Here we give calculated volume per atom, minimum direct gap and density for 13 crystals that contain oxygen. All values come from r2SCAN runs in the unnamed code. These results say nothing about whether each crystal can be made, and some are known only on paper.

| crystal | structure | volume per atom (Å³) | minimum direct gap (eV) | density (g/cm³) |
|---|---|---|---|---|
| Zr2HfTiO8 | I-42m | 11.0 | 4.06 | 6.74 |
| TiSiO4 | P2_1 | 20.5 | 4.58 | 1.89 |
| Mg2TaSb3O12 | Cmm2 | 11.3 | 2.71 | 6.43 |
| Lu2Ti2O7 | Fd-3m | 11.4 | 3.13 | 7.41 |
| AgGeBO4 | I-4 | 11.9 | 2.72 | 5.08 |
| LuAgO2 | I4_1/amd | 13.7 | 1.90 | 9.53 |
| BaZrO3 | I4/mcm | 14.9 | 3.74 | 6.18 |
| CsKNb2O6 | P4/mmm | 13.4 | 1.86 | 5.63 |
| Mg2Zn3CdO6 | P31m | 12.4 | 1.74 | 5.04 |
| Mg5Sn2O7 | C2/m | 12.4 | 1.53 | 4.50 |
| TaAlO4 | Pnc2 | 10.1 | 4.37 | 7.45 |
| InBi2BrO4 | P4/mmm | 16.9 | 2.52 | 8.31 |
| TaNbBi2O10 | Pm | 15.0 | 0.95 | 6.74 |

Of all entries, TiSiO4 has the largest minimum direct gap, at 4.58 eV, and TaNbBi2O10 the smallest, at 0.95 eV. Comparing volume per atom with minimum direct gap across the table reveals no clear pattern.